The 17 crystals that contain tin in the table below were treated with r2SCAN+D3(BJ) in VASP, and their calculated density of states near the Fermi level and density are listed.

| crystal | DOS within 0.2 eV of the Fermi level (states/eV per atom) | density (g/cm³) |
|---|---|---|
| Si2Sn (P6/mmm) | 0.512 | 4.93 |
| TaSn2SeS5 (P3m1) | 0.236 | 5.46 |
| NbSnS4 (P-3m1) | 0.372 | 4.47 |
| HfSnTe2S2 (P2/m) | 0.152 | 6.11 |
| TiTaSnS6 (P3m1) | 0.274 | 4.87 |
| TaSnSe2S2 (Pm) | 0.385 | 6.06 |
| NbSnS4 (P-6m2) | 0.604 | 4.49 |
| NbSnSe2S2 (Cm) | 0.412 | 5.14 |
| SnSb (rock salt) | 0.363 | 7.05 |
| SnP (R-3m) | 0.039 | 4.65 |
| CuSn (NiAs type) | 0.311 | 8.29 |
| SnTeSe (P2_1/m) | 0.143 | 6.10 |
| Sn5C3 (P-43m) | 0.169 | 6.49 |
| TiSnSe2S2 (Cm) | 0.193 | 4.68 |
| SnAs (rock salt) | 0.297 | 6.91 |
| TaSnSeS3 (Pm) | 0.390 | 5.72 |
| CaLi4HgSn2 (R-3m) | 0.315 | 5.27 |

The density gives no useful indication of the density of states near the Fermi level for the crystals listed here. Of the crystals in the table, 3 contain niobium. Their mean density is 4.70 g/cm³, whereas the remaining crystals average 5.90 g/cm³.